The table below lists the defect formation energy and outward shift of the neighbours of 11 zinc vacancies in crystals that contain oxygen, which we calculate with MACE-MPA-0+D3(BJ) in MACE.

| crystal | crystal structure | defect | defect formation energy (eV) | mean outward shift of neighbours (Å) |
|---|---|---|---|---|
| MgZnCdO3 | P3m1 | Zn vacancy, cell of 23 atoms | 4.395 | 0.12 |
| Mg2ZnCdO4 | Cm | Zn vacancy (site 1 of 2), cell of 31 atoms | 5.111 | 0.18 |
| MgZnO2 | P3m1 | Zn vacancy, −1% biaxial strain in the (0001) plane, cell of 35 atoms | 4.410 | 0.18 |
| MgZn4O5 | R3m | Zn vacancy (site 4 of 4), cell of 29 atoms | 5.121 | 0.15 |
| CaZn5O6 | P3m1 | Zn vacancy (site 4 of 5), cell of 35 atoms | 4.507 | 0.25 |
| Mg2ZnO3 | Immm | Zn vacancy, cell of 29 atoms | 3.653 | 0.10 |
| Zn2SiO4 | I-42d | Zn vacancy, cell of 27 atoms | 5.890 | 0.05 |
| MgZn2O3 | Cm | Zn vacancy (site 2 of 4), cell of 35 atoms | 4.367 | 0.21 |
| ZnCO3 | R-3c | Zn vacancy, cell of 39 atoms | 4.789 | 0.12 |
| ZnO | Immm | Zn vacancy, −1% biaxial strain in the (110) plane, cell of 31 atoms | 0.143 | 0.13 |
| ZnSiO3 | R32 | Zn vacancy, cell of 39 atoms | 3.729 | -0.01 |

Sorting by defect formation energy does not bring the outward shift of the neighbours values into any clear order. At the top of the range for outward shift of the neighbours stands the Zn vacancy in CaZn5O6 with 0.25 Å. At the bottom stands the Zn vacancy in ZnSiO3 with -0.01 Å.